### Crystals that contain selenium and their minimum direct gap and density

We use VASP with revTPSS to calculate the minimum direct gap and density of 14 crystals that contain selenium. The table shows the results.

| crystal | structure | minimum direct gap (eV) | density (g/cm³) |
|---|---|---|---|
| Pb4TeSeS2 | C2/m | 0.49 | 7.941 |
| Pb4TeSeS2 | P2/m | 0.23 | 7.920 |
| Pb2SeS | P4/mmm | 0.27 | 7.795 |
| CdPbTeSe | R3m | 0.93 | 7.748 |
| TaTl3Se4 | I-43m | 2.22 | 7.490 |
| NbTl3Se4 | I-43m | 1.97 | 6.945 |
| BiSbSe3 | Cc | 0.72 | 6.865 |
| Ge4SnTe4Se | Cm | 0.38 | 6.167 |
| CdSe | wurtzite | 0.81 | 5.454 |
| SrTiSeO2 | Pmm2 | 1.33 | 4.596 |
| MgCdSe2 | P3m1 | 1.47 | 4.394 |
| MgSe | rock salt | 2.87 | 4.171 |
| MgCdSeS | P3m1 | 1.88 | 3.946 |
| CaSe | rock salt | 3.10 | 3.770 |

Crystals with a higher density tend to have a smaller minimum direct gap. Compared with Ge4SnTe4Se, CdPbTeSe goes against the trend. It has a higher density, 7.748 g/cm³ instead of 6.167 g/cm³, and still its minimum direct gap of 0.93 eV is larger than the 0.38 eV of Ge4SnTe4Se.